Using VASP with r2SCAN, we calculated the defect formation energy and outward shift of the neighbours of 7 point defects in crystals that contain sulfur. The table summarises these values.

| crystal | crystal structure | defect | defect formation energy (eV) | mean outward shift of neighbours (Å) |
|---|---|---|---|---|
| NaS | P6_3/mmc | S-on-Na antisite (site 2 of 2), cell of 32 atoms | 5.30 | 0.091 |
| NaYS2 | R-3m | Y vacancy, cell of 27 atoms | 10.70 | 0.061 |
| CoSbS | P2_13 | Co vacancy, cell of 23 atoms | 2.42 | 0.047 |
| TaMoS4 | – | Ta-on-Mo antisite, sheet, cell of 36 atoms | −0.74 | 0.030 |
| Cd5HgS6 | P3m1 | Hg-on-Cd antisite (site 3 of 5), cell of 36 atoms | 1.22 | 0.021 |
| BiSb3Te3S3 | – | S-on-Te antisite (site 1 of 3), sheet, cell of 20 atoms | −0.14 | −0.046 |
| AgGaS2 | I-42d | Ag vacancy, cell of 31 atoms | 1.19 | −0.128 |

Among these crystals, the S-on-Na antisite in NaS has the largest outward shift of the neighbours, at 0.091 Å, and the Ag vacancy in AgGaS2 the smallest outward shift of the neighbours, at −0.128 Å. Crystals with a larger outward shift of the neighbours mostly have a higher defect formation energy as well, although this is a tendency rather than a strict rule. Compare the Ta-on-Mo antisite in TaMoS4 with the Ag vacancy in AgGaS2. Although the outward shift of the neighbours of the Ta-on-Mo antisite in TaMoS4 (0.030 Å) is larger than that of the Ag vacancy in AgGaS2 (−0.128 Å), the defect formation energy of the Ta-on-Mo antisite in TaMoS4 (−0.74 eV) is lower than that of the Ag vacancy in AgGaS2 (1.19 eV). The defect energies are for neutral defects, with atoms exchanged with the pure elements.